## Crystals that contain oxygen, calculated maximum atomic spin moment and volume per atom

The table below lists the maximum atomic spin moment and volume per atom of 6 crystals that contain oxygen, calculated with PBE+U in VASP.

```
crystal      structure  max. spin moment of an atom (μB)  volume per atom (Å³)
KCoSiO4             Cc                               3.1                 15.56
CsNb2CoO7       Pmc2_1                               3.0                 14.35
Na2TaVO6        P4/mmm                               0.0                 11.78
Y3CrO6          Cmc2_1                               2.9                 13.34
Sr3VRuO7          I4mm                               1.0                 13.16
Rb2Fe2Sb2O7      P-3m1                               4.2                 20.68
```

Ranking the crystals by volume per atom and by maximum atomic spin moment gave the same order, with no exception. Although their volumes per atom were close, 13.34 Å³ for Y3CrO6 and 13.16 Å³ for Sr3VRuO7, the maximum atomic spin moment differed clearly: 2.9 μB against 1.0 μB.